**Calculated maximum zone-centre phonon frequency without LO shift, band gap and mean nearest-neighbour distance for crystals that contain magnesium**

We calculated maximum zone-centre phonon frequency without LO shift, band gap and mean nearest-neighbour distance for 7 crystals that contain magnesium. The runs used LDA in SIESTA. Results are in the table. The calculations do not give the mean atomic mass. The formula fixes it. Measured band gaps are usually larger than those calculated with LDA.

| crystal | mean atomic mass (u) | max. phonon at Γ, no LO shift (cm⁻¹) | band gap (eV) | mean nearest-neighbour distance (Å) |
|---|---|---|---|---|
| MgPbSeS (P3m1) | 85.63 | 332.85 | 0.894 | 2.570 |
| MgZr3 (Pm-3n) | 74.49 | 268.75 | 0.000 | 2.855 |
| MgCdSe2 (R3m) | 73.66 | 295.61 | 1.357 | 2.564 |
| Mg3AsP (Pmm2) | 35.76 | 373.96 | 1.182 | 2.605 |
| MgCdF4 (Cmmm) | 35.45 | 507.67 | 4.017 | 2.018 |
| MgZnO2 (R3m) | 30.42 | 567.74 | 1.883 | 1.952 |
| MgAl2S4 (spinel) | 29.50 | 435.11 | 2.357 | 2.404 |

The trend is negative. Crystals whose maximum zone-centre phonon frequency without LO shift is higher usually show a smaller mean nearest-neighbour distance. Compare Mg3AsP and MgCdSe2. Maximum zone-centre phonon frequency without LO shift: 373.96 cm⁻¹ and 295.61 cm⁻¹. Mean nearest-neighbour distance: 2.605 Å and 2.564 Å. So Mg3AsP has the higher maximum zone-centre phonon frequency without LO shift but the larger mean nearest-neighbour distance. The maximum zone-centre phonon frequency without LO shift ranges from 268.75 cm⁻¹ for MgZr3 to 567.74 cm⁻¹ for MgZnO2.